## Electronic permittivity, volume per atom and static permittivity of crystals that contain oxygen

This table holds electronic permittivity, volume per atom and static permittivity for 8 crystals that contain oxygen, all calculated in VASP at the PBE level.

| crystal | structure | electronic relative permittivity | volume per atom (Å³) | static relative permittivity |
|---|---|---|---|---|
| KClO4 | F-43m | 2.0 | 18.516 | 10.8 |
| NaNO2 | Imm2 | 2.2 | 13.982 | 5.3 |
| CsAsH2O4 | P2_1 | 2.5 | 17.045 | 6.6 |
| ScAl3O6 | P-3m1 | 3.7 | 9.975 | 15.3 |
| ZrHfO4 | Pban | 5.3 | 11.386 | 158.9 |
| CeO2 | I4_1/amd | 5.8 | 18.227 | 23.3 |
| TiGeO4 | Pnc2 | 6.0 | 10.032 | 28.2 |
| CeSiO4 | I4_1/amd | 6.0 | 13.016 | 23.9 |

In most pairs of crystals, the one with the higher static permittivity also has the higher electronic permittivity. ZrHfO4 and CeSiO4 go against this tendency. ZrHfO4 has the higher static permittivity (158.9 against 23.9), yet its electronic permittivity is lower: 5.3 against 6.0. Static permittivity ranges from 5.3 for NaNO2 to 158.9 for ZrHfO4.